### Transverse speed of sound, entropy at 298 K and mean nearest-neighbour distance for crystals of space group Pm-3m

Using VASP with PBEsol, we calculated the transverse speed of sound, entropy at 298 K and mean nearest-neighbour distance of 11 crystals of space group Pm-3m, and the results are collected in the table.

| crystal | transverse speed of sound (km/s) | entropy at 298 K (J/(K·mol of atoms)) | mean nearest-neighbour distance (Å) |
|---|---|---|---|
| Cs4HF3 | 1.51 | 44 | 3.001 |
| Li3AgBr4 | 1.88 | 42 | 2.767 |
| Sr3SnO | 2.81 | 39 | 2.761 |
| La3AlN | 2.75 | 39 | 2.721 |
| Sc4BiSb3 | 2.38 | 36 | 2.922 |
| BaSr3S4 | 2.85 | 36 | 3.040 |
| Mg8Si3Pb | 3.54 | 29 | 2.777 |
| Li3AuO | 2.37 | 24 | 2.115 |
| Ca3CdO4 | 4.01 | 22 | 2.377 |
| Ti3NbC4 | 5.92 | 14 | 2.169 |
| CaB6 | 5.83 | 12 | 1.860 |

As a rule, though not always, the entries with a higher transverse speed of sound show a lower entropy at 298 K. Sr3SnO and Li3AuO run against this tendency: Sr3SnO has the higher transverse speed of sound of the two (2.81 km/s against 2.37 km/s), yet its entropy at 298 K is higher (39 J/(K·mol of atoms) against 24 J/(K·mol of atoms)). At 5.92 km/s, the transverse speed of sound of Ti3NbC4 is the highest listed. Cs4HF3 sits at the other end with 1.51 km/s.